Here we consider 7 crystals that contain nitrogen and report their band gaps, which were calculated at the PBEsol level with FLEUR MaX-R8.1. Structural relaxation had been carried out beforehand with PBE, and these structures were used without change. The mean atomic mass is not a result of the calculations but follows directly from the chemical formula.

\begin{tabular}{lrrr}
\hline
crystal & structure & band gap (eV) & mean atomic mass (u) \\
\hline
TaNb4N5 & R-3m & 0.00 & 62 \\
Mg2CdN2 & P-3m1 & 0.31 & 38 \\
Zr2NbN3 & Cmcm & 0.00 & 53 \\
Al5Ga3N8 & P-4 & 2.95 & 29 \\
Sc7InN8 & P2/m & 0.35 & 34 \\
Al2GaInN4 & Pm & 1.54 & 37 \\
WMoN2 & Cm & 0.00 & 77 \\
\hline
\end{tabular}

On the whole, the mean atomic mass is lower where the band gap is larger, although the trend is not strict. Among the departures from this tendency is Al2GaInN4. Its band gap of 1.54 eV exceeds the 0.35 eV of Sc7InN8, whereas its mean atomic mass (37 u) is higher than the 34 u found for Sc7InN8.

It is worth recalling that PBEsol tends to give band gaps smaller than those measured.